Crystals that contain iridium and their calculated density, density of states near the Fermi level, volume per atom and formation energy

The table below lists the density, density of states near the Fermi level, volume per atom and formation energy of 9 crystals that contain iridium. All values were calculated with PBEsol in ABINIT.

```
crystal     structure  density (g/cm³)  DOS within 0.2 eV of the Fermi level (states/eV per atom)  volume per atom (Å³)  formation energy (eV/atom)
RhIr3           P-6m2             20.1                                                      1.296                  14.0                       0.060
Ir3Ru7          P-6m2             15.7                                                      0.843                  13.6                      −0.001
AlIrMo2        P4/mmm             11.6                                                      0.695                  14.8                      −0.200
Ga2Ir          P4/mmm             10.7                                                      0.446                  17.2                      −0.284
Al6CuIr         P-6m2              5.7                                                      0.333                  15.3                      −0.291
TiAgIr2        P4/mmm             15.3                                                      0.781                  14.7                      −0.298
IrS2             Pnnm              8.7                                                      0.780                  16.3                      −0.424
TaIr3      Cu3Au type             21.4                                                      0.369                  14.7                      −0.688
Al3PtRhIr        P4mm             11.6                                                      0.234                  13.7                      −0.981
```

At the two ends of the range in density are TaIr3, with 21.4 g/cm³, and Al6CuIr, with 5.7 g/cm³. Looking down the table, one sees that the density mostly runs opposite to the volume per atom: crystals with a larger volume per atom usually have a lower density. A comparison of TaIr3 with Al3PtRhIr runs against this tendency: TaIr3 has a larger volume per atom (14.7 Å³ against 13.7 Å³), and yet its density, 21.4 g/cm³, is higher than the 11.6 g/cm³ of Al3PtRhIr. Its larger volume per atom would make TaIr3 less dense, but its mean atomic mass of 189.40 u, against 95.19 u for Al3PtRhIr, more than makes up for this. Density is mean atomic mass divided by volume per atom, which explains the result completely. Although the volume per atom of AlIrMo2 (14.8 Å³) is close to that of TaIr3 (14.7 Å³), the two differ clearly in density, with 11.6 g/cm³ and 21.4 g/cm³.